This section collects density and mean nearest-neighbour distance for 15 crystals that contain iron. The values are results of PET-OMat-S calculations carried out with UPET. Only the mean atomic mass is not a calculated quantity here. It is fixed by the formula.

| crystal | structure | mean atomic mass (u) | density (g/cm³) | mean nearest-neighbour distance (Å) |
|---|---|---|---|---|
| PrFeS3 | cubic perovskite | 58.6 | 5.1 | 2.47 |
| Ti2FeRuO6 | R3 | 34.9 | 5.5 | 1.95 |
| CrAl2FeGe2 | P-4m2 | 51.2 | 5.7 | 2.53 |
| Fe3NiO4 | Pm-3m | 36.3 | 5.8 | 2.18 |
| FeWO4 | P2/c | 50.6 | 7.1 | 1.93 |
| FeAs | rock salt | 65.4 | 7.2 | 2.47 |
| HfMn3Fe3Si5Ge | P1 | 55.7 | 7.3 | 2.43 |
| MnFe2Si | Heusler | 48.7 | 7.4 | 2.42 |
| CrFeGe | P6_3/mmc | 60.2 | 7.6 | 2.47 |
| Fe3Ni2 | C2/m | 57.0 | 8.3 | 2.43 |
| Fe3Ge | P6_3/mmc | 60.0 | 8.3 | 2.51 |
| Fe2Co2Ni | C2/m | 57.6 | 8.5 | 2.47 |
| Mn4FeRh7Si4 | P-43m | 69.3 | 8.8 | 2.54 |
| AlFe2Re | Heusler | 81.2 | 10.9 | 2.52 |
| FeCoNiPt | Imm2 | 92.1 | 12.4 | 2.54 |

A similar mean atomic mass does not imply a similar mean nearest-neighbour distance here. For CrAl2FeGe2 the mean atomic mass is 51.2 u and the mean nearest-neighbour distance 2.53 Å, for FeWO4 the mean atomic mass is 50.6 u and the mean nearest-neighbour distance 1.93 Å. When the crystals are compared pairwise, the one with the higher mean atomic mass mostly has the larger mean nearest-neighbour distance too. Against this trend, FeAs has a higher mean atomic mass than CrAl2FeGe2 (65.4 u versus 51.2 u), and still the mean nearest-neighbour distance of FeAs is smaller: 2.47 Å against 2.53 Å.